## Calculated volume per atom, degree of spin polarisation near the Fermi level and formation energy for crystals that contain platinum

In this section we compare 10 crystals that contain platinum. With r2SCAN in VASP, we calculate their volume per atom, degree of spin polarisation near the Fermi level and formation energy, which the table lists.

```
crystal    structure  volume per atom (Å³)  degree of spin polarisation (%)  formation energy (eV/atom)
Mn4Pt5        I4/mmm                15.100                                1                      −0.568
MnPtGe      P4_2/mmc                17.818                                4                      −0.452
CrNiPdPt        P2/m                13.927                               24                      −0.045
NbCo2Pt       P4/mmm                13.177                               46                      −0.309
Co6NiPt        P-6m2                11.363                               52                      −0.071
Fe3Pd3Pt2      P-4m2                14.184                               56                      −0.205
CoNiPt          I4mm                12.442                               59                      −0.075
Co2NiPt         Pmmm                12.070                               64                      −0.083
Co4PtGe        P-6m2                12.423                               66                       0.056
NiPt         WC type                13.353                               71                      −0.036
```

- Of all the crystals here, NiPt shows the highest degree of spin polarisation near the Fermi level, at 71 %, while Mn4Pt5 shows the lowest degree of spin polarisation near the Fermi level, at 1 %.
- The formation energy and the degree of spin polarisation near the Fermi level mostly rise together: a higher formation energy usually comes with a higher degree of spin polarisation near the Fermi level.
- Compared with Fe3Pd3Pt2, CrNiPdPt goes against the trend. It has a higher formation energy, −0.045 eV/atom instead of −0.205 eV/atom, and still its degree of spin polarisation near the Fermi level of 24 % is lower than the 56 % of Fe3Pd3Pt2.
- Taking the 5 crystals that contain cobalt as one group, we obtain a mean degree of spin polarisation near the Fermi level of 57 %. The other crystals give 31 %.